# Minimum direct gap, electron affinity and ionisation energy for a set of films that contain aluminium

This table gives minimum direct gap, electron affinity and ionisation energy for 17 films that contain aluminium. None of these values are measured. They come from HSE06@PBE calculations carried out in GPAW. The crystal structures had been relaxed with PBEsol before these calculations.

<table>
<tr><th>crystal</th><th>crystal structure</th><th>film</th><th>minimum direct gap (eV)</th><th>electron affinity (eV)</th><th>ionisation energy (eV)</th></tr>
<tr><td>Al2O3(0001)</td><td>R-3c</td><td>17.4 Å</td><td>6.594</td><td>1.310</td><td>7.904</td></tr>
<tr><td>AlN(10-10)</td><td>wurtzite</td><td>10.8 Å</td><td>4.026</td><td>2.641</td><td>6.574</td></tr>
<tr><td>Li3AlGa2O6(010)</td><td>C2/m</td><td>4.3 Å</td><td>3.704</td><td>2.954</td><td>6.657</td></tr>
<tr><td>GaAlN2(110)</td><td>P4/mmm</td><td>4.1 Å</td><td>3.041</td><td>3.034</td><td>5.157</td></tr>
<tr><td>AlGa5N6(10-10)</td><td>P31m</td><td>14.3 Å</td><td>3.410</td><td>3.396</td><td>6.806</td></tr>
<tr><td>GaAlAs2(11-20)</td><td>R3m</td><td>4.0 Å</td><td>2.557</td><td>3.431</td><td>5.817</td></tr>
<tr><td>Al2GaInP4(11-20)</td><td>P3m1</td><td>3.9 Å</td><td>2.909</td><td>3.499</td><td>6.311</td></tr>
<tr><td>GaAlP2(100)</td><td>Pmn2_1</td><td>7.7 Å</td><td>2.597</td><td>3.566</td><td>6.162</td></tr>
<tr><td>AlInP2(11-20)</td><td>P3m1</td><td>14.0 Å</td><td>2.389</td><td>3.764</td><td>5.733</td></tr>
<tr><td>AlGa2SbAs2(100)</td><td>Imm2</td><td>8.3 Å</td><td>1.382</td><td>3.768</td><td>5.102</td></tr>
<tr><td>Al2B3P5(010)</td><td>Cm</td><td>3.4 Å</td><td>2.437</td><td>3.776</td><td>6.109</td></tr>
<tr><td>AlGaS3(010)</td><td>C2/m</td><td>7.2 Å</td><td>2.110</td><td>3.890</td><td>6.000</td></tr>
<tr><td>Al2GaAs3(010)</td><td>Imm2</td><td>12.1 Å</td><td>2.255</td><td>3.934</td><td>5.554</td></tr>
<tr><td>AlGa2Sb3(110)</td><td>C222_1</td><td>5.8 Å</td><td>0.934</td><td>3.945</td><td>4.586</td></tr>
<tr><td>Al2GaAsP2(11-20)</td><td>P3m1</td><td>7.8 Å</td><td>2.170</td><td>4.018</td><td>5.899</td></tr>
<tr><td>AlBP2(11-20)</td><td>P3m1</td><td>3.5 Å</td><td>1.992</td><td>4.103</td><td>6.013</td></tr>
<tr><td>AlGa2As2P(010)</td><td>Imm2</td><td>5.9 Å</td><td>1.320</td><td>4.834</td><td>5.779</td></tr>
</table>

Crystals with a larger electron affinity mostly have a smaller minimum direct gap, though this is a tendency and not a strict rule. Compare Al2GaAs3(010) with AlGa2SbAs2(100). Although Al2GaAs3(010) has the larger electron affinity (3.934 eV versus 3.768 eV), its minimum direct gap of 2.255 eV is larger than the 1.382 eV of AlGa2SbAs2(100). Looking at the minimum direct gap column, the largest value is 6.594 eV for Al2O3(0001) and the smallest is 0.934 eV for AlGa2Sb3(110).